**Computed values of volume per atom and formation energy across crystals that contain dysprosium**

Calculations with PBE in VASP 6.6.1 were carried out for 15 crystals that contain dysprosium. The table gives the resulting volume per atom and formation energy. The mean atomic mass is obtained from the composition and does not depend on the calculations.

<table>
<tr><th>crystal</th><th>structure</th><th>volume per atom (Å³)</th><th>mean atomic mass (u)</th><th>formation energy (eV/atom)</th></tr>
<tr><td>DyGaNi</td><td>Pnma</td><td>17.9</td><td>97.0</td><td>−0.65</td></tr>
<tr><td>Dy2MnSi4</td><td>Cmcm</td><td>18.9</td><td>70.3</td><td>−0.46</td></tr>
<tr><td>DyV2B2</td><td>Fddd</td><td>14.5</td><td>57.2</td><td>−0.14</td></tr>
<tr><td>DyMnSi3</td><td>Cmmm</td><td>17.1</td><td>60.3</td><td>−0.43</td></tr>
<tr><td>DyVB4</td><td>Pbam</td><td>10.0</td><td>42.8</td><td>−0.71</td></tr>
<tr><td>DyFe10Si2</td><td>Immm</td><td>12.6</td><td>59.8</td><td>−0.25</td></tr>
<tr><td>DyCo12B6</td><td>R-3m</td><td>9.9</td><td>49.2</td><td>−0.35</td></tr>
<tr><td>DyMn4Cu5Pb2</td><td>P4/mbm</td><td>16.4</td><td>92.9</td><td>0.14</td></tr>
<tr><td>Dy5Cd4Ni2</td><td>Pbam</td><td>23.2</td><td>125.4</td><td>−0.40</td></tr>
<tr><td>Dy5Co2Bi</td><td>I4/mcm</td><td>25.0</td><td>142.4</td><td>−0.35</td></tr>
<tr><td>DyFe12C6</td><td>R-3m</td><td>9.4</td><td>47.6</td><td>0.01</td></tr>
<tr><td>Dy2Co3Cu9Si7</td><td>P-6</td><td>13.6</td><td>60.5</td><td>−0.34</td></tr>
<tr><td>Dy3Fe20As6</td><td>Fm-3m</td><td>14.1</td><td>70.8</td><td>−0.04</td></tr>
<tr><td>Dy2CoGe2</td><td>C2/m</td><td>19.8</td><td>105.8</td><td>−0.75</td></tr>
<tr><td>Dy5V3C</td><td>Cmcm</td><td>23.6</td><td>108.6</td><td>0.31</td></tr>
</table>

No crystal in the table exceeds the volume per atom of Dy5Co2Bi, which is 25.0 Å³, and none falls below that of DyFe12C6, which is 9.4 Å³. As a rule, the crystals whose volume per atom is larger are also those whose mean atomic mass is higher. The tendency is not without exceptions. One departure from the trend concerns DyMnSi3 and Dy3Fe20As6. With a volume per atom of 17.1 Å³, DyMnSi3 lies above Dy3Fe20As6 at 14.1 Å³, but its mean atomic mass, 60.3 u, is lower than that of Dy3Fe20As6, 70.8 u. The 3 crystals that contain boron have a mean volume per atom of 11.5 Å³, compared with 17.6 Å³ for the remaining ones.